# Crystals of two elements: bulk modulus and maximum zone-centre phonon frequency without LO shift

This table holds calculated bulk modulus and maximum zone-centre phonon frequency without LO shift for 8 crystals of two elements. The method is PET-MAD-S 1.6, and the program is UPET 0.3.1. The column of mean atomic mass follows directly from each formula.

| crystal | bulk modulus (GPa) | mean atomic mass (u) | max. phonon at Γ, no LO shift (cm⁻¹) |
|---|---|---|---|
| YH2 (fluorite) | 71 | 30.31 | 1036 |
| TiAl3 (I4/mmm) | 98 | 32.20 | 345 |
| Al2Sn (CdI2 type) | 63 | 57.56 | 295 |
| GaAs (zinc blende) | 63 | 72.32 | 260 |
| Zr5As4 (P6_3/mcm) | 123 | 83.98 | 288 |
| Nb3Cu (Cmmm) | 146 | 85.57 | 220 |
| LuMg (CsCl type) | 45 | 99.64 | 220 |
| CuAu6 (R-3m) | 123 | 177.91 | 203 |

Here mean atomic mass says little about bulk modulus. Bulk modulus ranges from 45 GPa for LuMg to 146 GPa for Nb3Cu.